This table covers 17 crystals of space group Cm that contain nitrogen. It shows density and volume per atom. These were computed with PBEsol, using GPAW.

| crystal | density (g/cm³) | volume per atom (Å³) |
|---|---|---|
| YAl3B2N6 | 3.60 | 10.584 |
| Al3InN4 | 4.48 | 11.672 |
| YSc2AlN4 | 4.79 | 11.342 |
| TiN | 4.97 | 10.331 |
| YSc4InN6 | 5.44 | 11.897 |
| Al2In2AsN3 | 5.44 | 15.278 |
| ZrTi3CrN5 | 6.10 | 9.709 |
| NbN | 7.65 | 11.603 |
| TaVCr3N5 | 8.84 | 8.606 |
| TaNb3VN5 | 9.44 | 10.219 |
| TaNb2N3 | 10.66 | 10.616 |
| TaMo3CN | 11.10 | 12.338 |
| TiWN | 11.47 | 11.855 |
| ZrWN | 11.89 | 13.455 |
| Ta4Nb2N3 | 13.37 | 13.129 |
| Ta2W4C5N | 15.38 | 10.541 |
| Ta2W4C3N3 | 15.67 | 10.380 |

Ta2W4C3N3 has the highest density, at 15.67 g/cm³. YAl3B2N6 has the lowest, at 3.60 g/cm³. In this table, volume per atom and density show no clear relation. Rule: density = mean atomic mass / volume per atom. Take the mass in u and the volume in Å³. The factor 1.6605 then gives g/cm³. 3 crystals here contain carbon. Their mean density is 14.05 g/cm³. For the others, it is 7.72 g/cm³. Not all of these crystals need to exist in practice. Calculations like these do not settle that, and some are only on paper.